The table below lists the Poisson's ratio, elastic constant C12 and elastic constant C44 of 10 crystals that contain caesium, all calculated with PET-OMat-S in UPET.

| crystal | structure | Poisson's ratio | C12 (GPa) | C44 (GPa) |
|---|---|---|---|---|
| CsBaI3 | cubic perovskite | 0.354 | 3.0 | 1.0 |
| Cs5Cd2As3 | I4/mmm | 0.311 | 17.3 | 7.9 |
| CsSnBrCl2 | P4/mmm | 0.310 | 9.4 | 4.6 |
| Cs2MgPbBr6 | P4/mmm | 0.305 | 8.1 | 5.5 |
| CsYZr2O6 | P4/mmm | 0.297 | 88.6 | 45.8 |
| Cs2NaBiF6 | Fm-3m | 0.280 | 20.5 | 16.2 |
| Cs2NaInF6 | Fm-3m | 0.279 | 23.9 | 19.9 |
| CsCd4P3 | P4/mmm | 0.272 | 13.9 | 7.1 |
| Cs3SbAsCl9 | P3m1 | 0.268 | 5.9 | 5.2 |
| Cs4NbBiBr12 | R-3m | 0.254 | 3.8 | 2.3 |

On the whole, crystals with a higher elastic constant C44 also have a higher elastic constant C12, though the rule is not strict. The comparison of Cs2MgPbBr6 with CsSnBrCl2 goes against the trend. With 5.5 GPa to 4.6 GPa, Cs2MgPbBr6 has the higher elastic constant C44, but with 8.1 GPa to 9.4 GPa, its elastic constant C12 is the lower of the two. The elastic constant C12 spans the range from 3.0 GPa for CsBaI3 to 88.6 GPa for CsYZr2O6.